## Table of band gaps for a set of crystals that contain titanium

Using the unnamed code with r2SCAN, we computed the band gaps for a set of 9 crystals that contain titanium, listed in the table that follows. We took structures that had already been relaxed with r2SCAN+D3(BJ). The mean atomic mass listed for each crystal is fixed by its formula and is not an outcome of the calculations.

```
crystal	structure	mean atomic mass (u)	band gap (eV)
TiW3Te4S4	Pm	103.2	0.000
TiS5	Cmcm	34.7	0.000
TiClO	Pmmn	33.1	0.000
HfTiTe6	Pm	124.0	0.000
HfTiSe6	Pm	87.5	0.335
TiSnSe2S2	P3m1	64.8	0.349
Zr3TiSe8	Pmm2	79.4	0.610
HfTiS6	Pm	52.3	0.855
HfTiO6	Pm	40.3	2.532
```

Sorting by mean atomic mass leaves the band gap without a clear pattern. A clean group trend shows up in HfTiO6 2.532 eV, HfTiS6 0.855 eV, HfTiSe6 0.335 eV, HfTiTe6 0.000 eV. As one element moves down its group, the band gap goes down each time. For the 4 entries that contain hafnium, the mean band gap comes to 0.930 eV, while the remaining crystals average 0.192 eV.